### Elastic constant C44, mean nearest-neighbour distance, elastic constant C11 and maximum zone-centre phonon frequency without LO shift in a set of crystals of space group P4/mmm that contain platinum

Here I have collected elastic constant C44, mean nearest-neighbour distance, elastic constant C11 and maximum zone-centre phonon frequency without LO shift for 13 crystals of space group P4/mmm that contain platinum. All values were calculated with EAM, using LAMMPS.

| crystal | C44 (GPa) | mean nearest-neighbour distance (Å) | C11 (GPa) | max. phonon at Γ, no LO shift (cm⁻¹) |
|---|---|---|---|---|
| Co9Ni2Pt | 99 | 2.5010 | 222 | 308.73 |
| FeCoNi5Pt | 113 | 2.4909 | 238 | 307.53 |
| CoNi9Pt2 | 109 | 2.4994 | 256 | 305.25 |
| Fe2Ni5Pt | 108 | 2.4995 | 219 | 301.37 |
| Co5Ni2Pt3 | 101 | 2.5421 | 291 | 299.05 |
| NiCu6Pt | 91 | 2.5260 | 190 | 287.05 |
| Ni6PdPt | 99 | 2.5360 | 242 | 285.37 |
| Fe2Co2NiPt | 120 | 2.4455 | 229 | 285.36 |
| AlCuPt6 | 86 | 2.7065 | 322 | 277.42 |
| Ni2PdPt | 85 | 2.5961 | 268 | 252.49 |
| FePdPt2 | 100 | 2.6904 | 320 | 219.35 |
| FeAuPt2 | 88 | 2.7234 | 299 | 196.57 |
| PdPt | 85 | 2.7435 | 366 | 194.28 |

Broadly, a larger mean nearest-neighbour distance comes with a lower elastic constant C44 in this table, although the pattern is not strict. FePdPt2 and NiCu6Pt go against this tendency. FePdPt2 has the larger mean nearest-neighbour distance (2.6904 Å against 2.5260 Å), yet its elastic constant C44 is higher (100 GPa against 91 GPa). The largest mean nearest-neighbour distance in the table belongs to PdPt (2.7435 Å), the smallest to Fe2Co2NiPt (2.4455 Å).